## Table of elastic constant C11, bulk modulus, elastic constant C44 and minimum optical phonon frequency for crystals of space group P4/mmm

In this exercise we look at 10 crystals of space group P4/mmm. Their elastic constant C11, bulk modulus, elastic constant C44 and minimum optical phonon frequency were calculated with PBEsol, using VASP 6.6.1, and are listed in the table.

\begin{tabular}{lrrrr}
\hline
crystal & C11 (GPa) & bulk modulus (GPa) & C44 (GPa) & min. optical phonon at Γ (cm⁻¹) \\
\hline
CsNaNb2O6 & 336 & 185.6 & 86.0 & -256.3 \\
Ga2Cu & 147 & 82.6 & 36.4 & 70.6 \\
TiTaSi2 & 216 & 147.5 & 17.2 & 76.9 \\
MgTiPt2 & 267 & 159.4 & 100.5 & 78.7 \\
FeNiPt2 & 356 & 244.5 & 129.8 & 103.0 \\
TiRu6Mo & 434 & 298.2 & 183.6 & 126.8 \\
ZrZn2Al & 195 & 111.8 & 84.5 & 128.4 \\
TiAl6W & 223 & 132.2 & 106.1 & 132.5 \\
Co2RuMo & 457 & 302.5 & 216.5 & 147.4 \\
CoRu & 536 & 302.8 & 233.5 & 176.2 \\
\hline
\end{tabular}

A higher elastic constant C44 mostly goes with a higher minimum optical phonon frequency in this table. Against this tendency, CsNaNb2O6 has a higher elastic constant C44 than TiTaSi2 (86.0 GPa against 17.2 GPa) and still a lower minimum optical phonon frequency (-256.3 cm⁻¹ against 76.9 cm⁻¹). The elastic constant C44 of CsNaNb2O6 (86.0 GPa) is close to that of ZrZn2Al (84.5 GPa). Their minimum optical phonon frequency, however, differs clearly: -256.3 cm⁻¹ for CsNaNb2O6, 128.4 cm⁻¹ for ZrZn2Al. The minimum optical phonon frequency ranges from -256.3 cm⁻¹ for CsNaNb2O6 to 176.2 cm⁻¹ for CoRu. A reminder for the table of phonon frequencies: imaginary frequencies are written as negative numbers, and their presence means the structure is unstable in this form.